A table of volumes per atom for crystals of space group I4/mcm

For this exercise we take 10 crystals of space group I4/mcm and tabulate their volumes per atom, values that were calculated with PET-OMat-S using UPET 0.3.1. The mean atomic mass is simply obtained from the formula of each crystal, not from the calculations.

```
crystal  volume per atom (Å³)  mean atomic mass (u)
ScAlO3                   9.62                 23.99
Mn5SiB2                  9.91                 40.55
Co2Ag                   14.63                 75.25
NaAuF4                  14.80                 49.33
AlPt3                   15.09                153.06
Al3Mo5                  15.42                 70.09
W2Ge                    15.61                146.77
MgHg2N2                 17.69                 90.70
CoSn2                   18.59                 98.78
CsPbBr3                 42.04                115.96
```

- The volume per atom ranges from 9.62 Å³ for ScAlO3 up to 42.04 Å³ for CsPbBr3.
- As a rule, though not without exceptions, a higher mean atomic mass goes together with a larger volume per atom in this table.
- AlPt3 and MgHg2N2 go against this tendency. AlPt3 has the higher mean atomic mass (153.06 u against 90.70 u), yet its volume per atom is smaller: 15.09 Å³ against 17.69 Å³.